The following data cover 10 crystals of space group Cc. Their band gaps were calculated with LDA, using GPAW. All crystal structures were relaxed beforehand with PBEsol. The mean atomic mass is not a calculated result but follows from the formula.

| crystal | band gap (eV) | mean atomic mass (u) |
|---|---|---|
| GaIn2N3 | 0.1 | 56.90 |
| BiSbSe3 | 0.2 | 113.53 |
| MgCd3Te4 | 0.9 | 108.99 |
| TiSiN2O | 2.3 | 23.99 |
| RbZnH2I3O | 2.7 | 68.70 |
| Si3Ge3N8 | 3.4 | 29.59 |
| AlGaPbO4 | 3.7 | 52.56 |
| SiGeN2O | 3.8 | 28.95 |
| ZnP2O6 | 4.8 | 24.81 |
| SiO2 | 6.3 | 20.03 |

Of the crystals listed, SiO2 has the largest band gap (6.3 eV) and GaIn2N3 the smallest band gap (0.1 eV). There is a general tendency for a larger band gap to be accompanied by a lower mean atomic mass. One departure from the tendency involves AlGaPbO4 and TiSiN2O. Although AlGaPbO4 has the larger band gap of the two, at 3.7 eV against 2.3 eV, its mean atomic mass of 52.56 u is higher than the 23.99 u of TiSiN2O. MgCd3Te4 and GaIn2N3 likewise break the trend. The band gap of MgCd3Te4 is larger, at 0.9 eV compared with 0.1 eV, whereas its mean atomic mass is higher: 108.99 u against 56.90 u for GaIn2N3. The 6 crystals that contain oxygen have a mean band gap of 3.9 eV, against 1.1 eV for the rest.